We calculated the mean nearest-neighbour distance and minimum direct gap of 6 crystals of three elements with PBEsol, using the unnamed code, and collect the results here.

```
crystal          mean nearest-neighbour distance (Å)  minimum direct gap (eV)
RhAsTe (P2_13)                                 2.534                     0.86
GaInS2 (Pmn2_1)                                2.383                     1.71
Mg5Cd2O7 (C2/m)                                2.095                     2.40
AgC2N3 (Cmcm)                                  1.327                     2.94
KNbO3 (R-3)                                    2.055                     4.04
TiSi3O8 (R3m)                                  1.628                     4.42
```

As a rule, the minimum direct gap is smaller where the mean nearest-neighbour distance is larger, with some exceptions. One exception is KNbO3, with a mean nearest-neighbour distance of 2.055 Å and a minimum direct gap of 4.04 eV, compared with AgC2N3, with a mean nearest-neighbour distance of 1.327 Å and a minimum direct gap of 2.94 eV. Its mean nearest-neighbour distance is larger, but its minimum direct gap is larger. The mean nearest-neighbour distance of Mg5Cd2O7 (2.095 Å) is close to that of KNbO3 (2.055 Å), yet their minimum direct gap differs clearly, at 2.40 eV and 4.04 eV.